Calculated formation energies for crystals of space group Pmm2

Calculations with PBEsol in VASP 6.6.1 were carried out for 8 crystals of space group Pmm2, and the resulting formation energies are collected in the table. No calculation is needed for the mean atomic mass, which is fixed by the formula of each crystal.

```
crystal,formation energy (eV/atom),mean atomic mass (u)
Ga3In2BSb6,0.06,98
TaZn2SbAs4,0.09,92
Nb3Ge4Sn,0.23,86
Ga4Sb3P,-0.16,84
Zn3Cd3SeS5,-0.49,64
AlGaSbN,-0.18,58
KScZr2O6,-3.12,36
MgS3,-0.52,30
```

The highest formation energy in the table is found for Nb3Ge4Sn (0.23 eV/atom), and the lowest formation energy for KScZr2O6 (-3.12 eV/atom). Where a crystal has a higher formation energy than another, its mean atomic mass is in most cases higher as well.

An exception is found for Nb3Ge4Sn and Ga3In2BSb6: Nb3Ge4Sn has the higher formation energy of the two (0.23 eV/atom against 0.06 eV/atom), yet its mean atomic mass is lower (86 u against 98 u). When only the 4 crystals that contain antimony are considered, the mean formation energy is -0.05 eV/atom. The rest average -0.97 eV/atom.